The mean nearest-neighbour distance, minimum direct gap, elastic constant C13 and density of crystals of three elements

Here we collect calculated values of the mean nearest-neighbour distance, minimum direct gap, elastic constant C13 and density for 12 crystals of three elements. Every value comes from PBE calculations run in Quantum ESPRESSO 7.5.

```
crystal,mean nearest-neighbour distance (Å),minimum direct gap (eV),C13 (GPa),density (g/cm³)
SiGe5N8 (I-4),1.8205,2.041,151,5.3
YAlO3 (P3m1),1.9586,2.923,40,4.3
Li7Au2N3 (R-3m),2.0496,0.712,24,5.7
GaAlN2 (P4/mmm),2.0880,2.040,166,5.7
Li2HfN2 (P-3m1),2.1067,2.707,54,7.3
ScAlP2 (P3m1),2.4296,1.798,55,2.4
LiBeAs (P4/nmm),2.4434,1.301,21,3.5
NaCuCl2 (P4/mmm),2.6806,1.235,26,3.3
Pb3SeS2 (I4/mmm),2.9931,0.435,15,7.5
K5AuSb2 (R-3m),3.2511,1.019,4,3.5
KTlBr2 (P-3m1),3.3587,3.242,11,4.4
Rb5ICl4 (P4/mmm),3.3977,3.851,4,2.9
```

Although Li7Au2N3 and GaAlN2 are almost matched in mean nearest-neighbour distance (2.0496 Å versus 2.0880 Å), they are well apart in elastic constant C13 (24 GPa versus 166 GPa). There is a tendency, rather than a strict rule, for a larger mean nearest-neighbour distance to accompany a lower elastic constant C13. One case running against this is ScAlP2, whose mean nearest-neighbour distance (2.4296 Å) exceeds that of Li7Au2N3 (2.0496 Å) while its elastic constant C13 (55 GPa) is higher than that of Li7Au2N3 (24 GPa). Of the crystals in the table, 4 contain nitrogen. Their elastic constant C13 averages 99 GPa, against 22 GPa for the others.